## Oxygen interstitials in crystals that contain tellurium: gap between filled and empty levels and defect formation energy

This file covers 11 oxygen interstitials in crystals that contain tellurium. Their gap between filled and empty levels and defect formation energy are results of calculations with PBEsol in VASP, not measured values.

```
crystal   crystal structure                                                                       defect  gap between filled and empty levels (eV)  defect formation energy (eV)
Ni3TeO6                  R3                                             O interstitial, cell of 41 atoms                                     0.000                          2.38
Zn2TeSe                  Cm  O interstitial, −1.5% biaxial strain in the (11-20) plane, cell of 33 atoms                                     0.612                         -0.23
Zn3Te2Se               P3m1                                             O interstitial, cell of 37 atoms                                     0.666                         -0.41
Cd2TeSe                  Cm                                             O interstitial, cell of 25 atoms                                     0.415                         -0.44
Te                   P3_121                                             O interstitial, cell of 28 atoms                                     0.022                         -0.58
PbTe              rock salt                                             O interstitial, cell of 33 atoms                                     0.471                         -0.62
GeSn3Te4                R3m                                             O interstitial, cell of 33 atoms                                     0.000                         -0.92
MgHg2Te3               P3m1                                             O interstitial, cell of 25 atoms                                     0.000                         -1.42
MgTe               wurtzite                                             O interstitial, cell of 37 atoms                                     1.785                         -1.46
MgHgTeSe               P3m1                                             O interstitial, cell of 37 atoms                                     0.000                         -1.55
Al2TeC                  R3m                                             O interstitial, cell of 65 atoms                                     0.101                         -2.65
```

Within the present data, the gap between filled and empty levels gives little indication of the defect formation energy. Within the table, the defect formation energy is highest for the O interstitial in Ni3TeO6, at 2.38 eV, and lowest for the O interstitial in Al2TeC, at -2.65 eV.

The energies listed refer to neutral defects, for which atoms are exchanged with the pure elements.